**Formation energy, net spin moment per atom outside the frozen 4f shells and volume per atom across a set of crystals of four elements**

The table below lists the calculated formation energy, net spin moment per atom outside the frozen 4f shells and volume per atom of 10 crystals of four elements, obtained with PBE in VASP. Only the mean atomic mass is not computed here. It is fixed by the formula of each crystal.

```
crystal         structure  formation energy (eV/atom)  net moment per atom, without frozen 4f (μB)  volume per atom (Å³)  mean atomic mass (u)
Nd3GaCoS7            P6_3                       −1.76                                         0.08                  21.8                    65
TbEr2Co13C2        P6/mmm                       −0.15                                         0.71                  12.5                    71
ErLu4V2B7            Cmmm                       −0.04                                         0.06                  15.4                    75
Dy3Fe12Pd8Si6       Fm-3m                       −0.35                                         0.92                  14.7                    75
Dy5Fe2Rh12C10        Fmmm                       −0.02                                         0.00                  12.8                    79
Sm4ScCo5Ge5           R3m                       −0.39                                         0.00                  20.2                    87
Pr2MnPd7P3          I-4m2                       −0.84                                         0.35                  17.6                    90
CsSmMnSe4      P2_12_12_1                       −1.39                                         0.43                  31.2                    93
TbDyNi2Sb2       P6_3/mmc                       −0.82                                         0.00                  21.1                   114
Tb2Tm4GaNi2          Immm                       −0.38                                         0.00                  23.9                   131
```

The volume per atom spans from 12.5 Å³ for TbEr2Co13C2 up to 31.2 Å³ for CsSmMnSe4. There is a general trend for the volume per atom to be smaller where the formation energy is higher. Still, there are departures from the trend, such as Tb2Tm4GaNi2 and Pr2MnPd7P3. Here Tb2Tm4GaNi2 has the higher formation energy, at −0.38 eV/atom against −0.84 eV/atom, while its volume per atom is larger, at 23.9 Å³ against 17.6 Å³.